# Results for crystals of space group P3m1 that contain oxygen: mean nearest-neighbour distance and density

For 20 crystals of space group P3m1 that contain oxygen, the mean nearest-neighbour distance and density come from calculations with PBEsol in the unnamed plane-wave code. The table collects them. The formula alone gives the mean atomic mass. No calculation was needed for it.

```
crystal      mean nearest-neighbour distance (Å)  mean atomic mass (u)  density (g/cm³)
HfSi2SnO8                                  1.732                 40.11              3.0
WSiGe2O8                                   1.702                 40.43              3.1
SiPbC2O8                                   1.497                 32.27              3.2
Hf2SiPbO8                                  1.806                 60.02              3.7
Mg3Zn2GeO6                                 1.985                 31.02              4.1
LiMnSO                                     2.116                 27.48              4.1
BaGeCO                                     2.127                 59.49              4.9
TiSnO                                      2.308                 60.86              5.4
Sr3ZrTiRuO9                                2.118                 43.13              5.7
Zn5CdTe5O                                  2.483                 91.11              5.8
ZnCuO2                                     1.941                 40.23              5.8
Zn5Cd2GeO8                                 2.015                 47.02              5.9
LaY3O6                                     2.297                 50.16              6.0
ZnCdO2                                     2.027                 52.45              6.3
LaAgTeO                                    2.426                 97.59              6.5
MgHg3S3O                                   2.343                 92.28              6.9
InAgTeO                                    2.355                 91.57              6.9
La2LuScO6                                  2.220                 59.37              7.1
LaLuY2O6                                   2.287                 58.77              7.1
MgHg7O8                                    2.132                 97.28              9.8
```

Zn5CdTe5O has the largest mean nearest-neighbour distance in the table, 2.483 Å. SiPbC2O8 has the smallest, 1.497 Å. Crystals with a larger mean nearest-neighbour distance mostly have a higher mean atomic mass as well. Sr3ZrTiRuO9 and Hf2SiPbO8 go against this. Sr3ZrTiRuO9 has a larger mean nearest-neighbour distance (2.118 Å against 1.806 Å), yet its mean atomic mass is lower (43.13 u against 60.02 u). With almost equal mean nearest-neighbour distances (2.116 Å and 2.127 Å), LiMnSO and BaGeCO still differ clearly in mean atomic mass: 27.48 u against 59.49 u.